Calculated minimum direct gap, density, effective electron mass and volume per atom of crystals that contain bismuth

For 12 crystals that contain bismuth, I computed the minimum direct gap, density, effective electron mass and volume per atom with VASP at the r2SCAN+D3(BJ) level, and the results are collected in the following table.

```
crystal      structure  minimum direct gap (eV)  density (g/cm³)  electron mass (mₑ)  volume per atom (Å³)
Cs2AgBiBr6       Fm-3m                     2.68             4.94               0.293                  35.7
Hg3Bi2S2Cl8       C2/m                     3.48             5.68               1.428                  26.6
CaMg2Bi2         P-3m1                     1.16             5.68               0.292                  29.6
AgBiSCl2          Cmcm                     1.33             5.89               0.385                  23.7
InBi3S6            R3m                     1.19             6.18               0.236                  25.1
Bi2TeS2         I4_1md                     1.47             6.22               0.574                  32.6
Y2Bi2Te3Se3         Cm                     1.27             6.44               0.268                  31.4
GaBiTeSe2          R3m                     1.03             6.85               0.243                  27.3
Bi2Te2S           R-3m                     0.58             7.37               0.108                  31.8
Bi2IClO2        Pmn2_1                     2.43             7.42               0.548                  22.8
LaAl2BiO6     P4_2/mcm                     3.52             7.75               0.477                  10.7
Bi4Te3O3           R3m                     1.00             8.70               0.228                  24.2
```

As a tendency, the effective electron mass and the minimum direct gap rise together: the crystals whose effective electron mass is larger are mostly those whose minimum direct gap is larger. Bi2TeS2 does not fit this tendency: its effective electron mass is larger than that of Cs2AgBiBr6 (0.574 mₑ against 0.293 mₑ), yet its minimum direct gap is smaller (1.47 eV against 2.68 eV). A similar effective electron mass need not mean a similar minimum direct gap. Cs2AgBiBr6 and CaMg2Bi2 have effective electron masses of 0.293 mₑ and 0.292 mₑ, but minimum direct gaps of 2.68 eV and 1.16 eV.